### Computed work function and density of states near the Fermi level of films with (010) faces

The table lists the work function and density of states near the Fermi level of 9 films with (010) faces, which we calculate with WC in SIESTA. The crystal structures stem from an earlier relaxation with PBE.

\begin{tabular}{lrrrr}
\hline
crystal & crystal structure & film & work function (eV) & DOS within 0.2 eV of the Fermi level (states/eV per atom) \\
\hline
ZrHf2CN2(010) & Imm2 & 4.6 Å & 2.25 & 0.4 \\
LaSi(010) & Pnma & 8.0 Å & 2.56 & 0.7 \\
TaNbWC3(010) & Imm2 & 8.9 Å & 3.80 & 0.6 \\
CoAgSn2(010) & Pmn2\_1 & 20.7 Å & 4.39 & 0.6 \\
NbWMo2(010) & Cmm2 & 6.8 Å & 4.50 & 1.0 \\
Fe3Pd(010) & Cmmm & 8.4 Å & 4.55 & 0.8 \\
PdPtGe2(010) & Pmc2\_1 & 6.3 Å & 4.84 & 0.5 \\
VWO4(010) & Cmmm & 3.4 Å & 4.93 & 0.7 \\
TiCrO4(010) & Cmmm & 13.0 Å & 6.03 & 0.3 \\
\hline
\end{tabular}

The largest value of the work function belongs to TiCrO4(010) (6.03 eV) and the smallest to ZrHf2CN2(010) (2.25 eV). We find no clear connection between the density of states near the Fermi level and the work function here.